### Calculated volume per atom and density of crystals that contain copper

EAM calculations in LAMMPS give the volume per atom and density shown below for 14 crystals that contain copper. Only the mean atomic mass is not a calculated quantity, as it is set by the formula.

```
crystal	structure	mean atomic mass (u)	volume per atom (Å³)	density (g/cm³)
Al2Cu	P-3m1	39	13.78	4.7
Al3Cu2	I4/mmm	42	13.09	5.3
TaAl10Cu	R-3	43	16.43	4.3
Co3Ni3Cu2	Pmm2	60	11.20	8.9
NiCu	C2/m	61	11.49	8.8
CoCu	P4/mmm	61	11.43	8.9
NiCu2	I4/mmm	62	11.54	8.9
AlCu4Ag	Pm	65	13.82	7.8
CoCuPd	P-3m1	76	12.84	9.9
TaCu6W	P-6m2	93	12.45	12.4
Co2NiCuPt2	Pmm2	105	12.07	14.5
Cu3Ag3Au2	P4mm	114	15.19	12.4
Fe2Co3Cu2Pt7	P4mm	127	12.85	16.4
CuAu2	C2/c	152	14.85	17.1
```

Sorting by the mean atomic mass gives no clear trend in the volume per atom. Values of volume per atom run from 11.20 Å³ (Co3Ni3Cu2) up to 16.43 Å³ (TaAl10Cu). The 4 crystals that contain nickel have a mean volume per atom of 11.57 Å³, the others one of 13.67 Å³.